## Calculated elastic constant C11, shear modulus and maximum zone-centre phonon frequency without LO shift for crystals that contain oxygen

Calculations with MACE-MPA-0 in MACE 0.3.16 were carried out for 10 crystals that contain oxygen. The table lists the resulting elastic constant C11, shear modulus and maximum zone-centre phonon frequency without LO shift.

```
crystal	C11 (GPa)	shear modulus (GPa)	max. phonon at Γ, no LO shift (cm⁻¹)
Mg2GeO4 (I-42d)	124	39.39	714
Li6MgO4 (P6_3mc)	117	30.84	678
CdSnO3 (R3c)	274	66.93	665
NaCu3O2 (R-3m)	87	6.14	629
LiPb2BiO6 (R3)	136	37.63	567
CaCu3Os4O12 (Im-3)	353	54.23	549
Ba2MnCrO6 (P4/mmm)	209	68.87	542
Zn2Cd3CuO6 (P3m1)	134	20.68	536
CaMgPt6O8 (Pm-3)	259	35.49	525
La2YO2 (I4/mmm)	74	18.79	382
```

In most cases, the crystals with the higher shear modulus also showed the higher elastic constant C11. Mg2GeO4 and CaMgPt6O8 went against this trend. Mg2GeO4 had the higher shear modulus of the two (39.39 GPa against 35.49 GPa), yet its elastic constant C11 was lower: 124 GPa against 259 GPa. Comparing Ba2MnCrO6 with CaCu3Os4O12 gave one more exception. For Ba2MnCrO6, the shear modulus was higher (68.87 GPa as opposed to 54.23 GPa), whereas the elastic constant C11 was lower (209 GPa as opposed to 353 GPa).

It was not determined here whether each crystal could actually be produced. Some existed only as calculated structures.